This table lists 12 films that contain copper. For each one it gives the mean nearest-neighbour distance, surface energy, density of states near the Fermi level and work function. All values were calculated with LDA in GPAW 26.7.0.

```
crystal	crystal structure	film	mean nearest-neighbour distance (Å)	surface energy (J/m²)	DOS within 0.2 eV of the Fermi level (states/eV per atom)	work function (eV)
CuO(10-10)	wurtzite	8.1 Å	1.85	0.76	1.1	6.1
CuS2(001)	Pa-3	5.7 Å	2.14	0.43	0.8	5.5
CuSe2(001)	Pa-3	12.0 Å	2.39	0.36	0.6	5.2
InCoCuAu(110)	F-43m	4.3 Å	2.55	1.35	1.2	4.8
Cu3Sn(0001)	P6_3/mmc	4.2 Å	2.54	1.26	0.5	4.8
Be3Cu(001)	C2/m	12.8 Å	2.17	2.44	0.2	4.7
Ga2Cu(001)	P4/mmm	5.8 Å	2.59	1.13	0.5	4.7
Al2CuAg(110)	P4mm	8.0 Å	2.59	1.26	0.4	4.6
Al4CuPt(100)	I422	12.1 Å	2.49	1.62	0.4	4.5
Al4CuRh(100)	I422	11.9 Å	2.47	1.80	0.4	4.4
Hf2Cu(110)	I4/mmm	11.0 Å	2.69	2.21	0.9	4.2
TiCu(110)	P4/mmm	3.7 Å	2.46	2.03	1.5	4.0
```

The surface energy and the work function mostly pull in opposite directions. The crystals with the higher surface energy tend to have the smaller work function. Here's an exception. The surface energy of Be3Cu(001), 2.44 J/m², is higher than the 1.80 J/m² of Al4CuRh(100). Even so, the work function of Be3Cu(001) is larger: 4.7 eV, where Al4CuRh(100) has 4.4 eV. One more case is CuO(10-10) against CuSe2(001). The surface energy goes 0.76 J/m² for CuO(10-10) and 0.36 J/m² for CuSe2(001). The work function goes 6.1 eV for CuO(10-10) and 5.2 eV for CuSe2(001). So CuO(10-10) has the higher surface energy, but its work function is larger.